### Minimum direct gap, minimum optical phonon frequency, density and maximum zone-centre phonon frequency without LO shift across crystals of space group P-6m2

We calculate the minimum direct gap, minimum optical phonon frequency, density and maximum zone-centre phonon frequency without LO shift of 7 crystals of space group P-6m2 with PBEsol in the unnamed plane-wave code and collect the values in the table below.

| crystal | minimum direct gap (eV) | min. optical phonon at Γ (cm⁻¹) | density (g/cm³) | max. phonon at Γ, no LO shift (cm⁻¹) |
|---|---|---|---|---|
| SrLa3As3S | 0.954 | 25 | 4.8 | 261.3 |
| KCaLuH6 | 1.984 | −709 | 4.2 | 1412.8 |
| Mg4Se3S | 2.172 | 67 | 3.2 | 285.4 |
| Mg2BrCl3 | 2.850 | 45 | 2.5 | 343.9 |
| La2ScAlO6 | 3.366 | −29 | 5.3 | 856.6 |
| Sc2AlGaO6 | 3.368 | 125 | 4.4 | 740.3 |
| Y2Cl3F3 | 4.129 | −153 | 4.3 | 381.8 |

The density and the maximum zone-centre phonon frequency without LO shift show no clear relation in this table.

Some frequencies in the table carry a minus sign. The sign stands for an imaginary frequency, and an imaginary frequency means that this form of the structure is not stable.